For 10 crystals that contain nitrogen, we calculated the volume per atom, formation energy and density with r2SCAN in the unnamed plane-wave code, and the results are gathered in the table below.

```
crystal,structure,volume per atom (Å³),formation energy (eV/atom),density (g/cm³)
Al3InN4,Pmmm,9.45,-0.895,5.528
B2AsN,P3m1,9.75,0.121,4.705
HfCrCN,P3m1,10.18,-0.420,10.462
Li2Pd3SN8,R-3m,10.57,0.816,5.357
ZrHf2Ti2N5,C2/m,10.95,-1.892,9.308
TaNb2CN2,Imm2,10.97,-1.014,10.264
Y2Sc2InN5,C2/m,12.98,-1.603,5.791
ZrWN,P4/nmm,14.48,-0.227,11.050
Mg6Zn2GaN,P4/mmm,20.12,0.073,2.974
Ga5Sb4N,P4/mmm,22.55,0.404,6.258
```

The volume per atom ranges from 9.45 Å³ for Al3InN4 up to 22.55 Å³ for Ga5Sb4N. We find no clear connection between the density and the volume per atom in these crystals. The density of a crystal is its mean atomic mass divided by its volume per atom. With the mass in u and the volume in Å³, multiplying by 1.6605 gives the density in g/cm³.